### Data on volume per atom, formation energy, minimum direct gap and effective electron mass for crystals of space group Cm

This table contains calculated volume per atom, formation energy, minimum direct gap and effective electron mass for 9 crystals of space group Cm. Method: PBE. Program: SIESTA.

| crystal | volume per atom (Å³) | formation energy (eV/atom) | minimum direct gap (eV) | electron mass (mₑ) |
|---|---|---|---|---|
| Cd3HgS4 | 26.464 | -0.596 | 0.793 | 0.091 |
| Al8AsP7 | 21.402 | -0.629 | 1.549 | 0.317 |
| K2BrClO6 | 17.260 | -0.764 | 3.557 | 0.982 |
| Rb2BrClO6 | 18.409 | -0.772 | 3.624 | 0.925 |
| Zn2SeS | 21.741 | -0.786 | 1.718 | 0.139 |
| Cs2BrClO6 | 20.238 | -0.798 | 3.707 | 1.054 |
| AlGaS3 | 19.927 | -0.825 | 1.195 | 0.192 |
| YGa2N3 | 14.050 | -0.831 | 1.125 | 0.152 |
| YScIn2N4 | 13.249 | -0.913 | 1.011 | 0.132 |

- Where the formation energy is higher, the volume per atom is mostly larger as well.
- The tendency does not hold in every case. Compare K2BrClO6 and Cs2BrClO6: the former has the higher formation energy (-0.764 eV/atom against -0.798 eV/atom), but its volume per atom is smaller (17.260 Å³ against 20.238 Å³).
- The volume per atom is largest for Cd3HgS4 (26.464 Å³) and smallest for YScIn2N4 (13.249 Å³).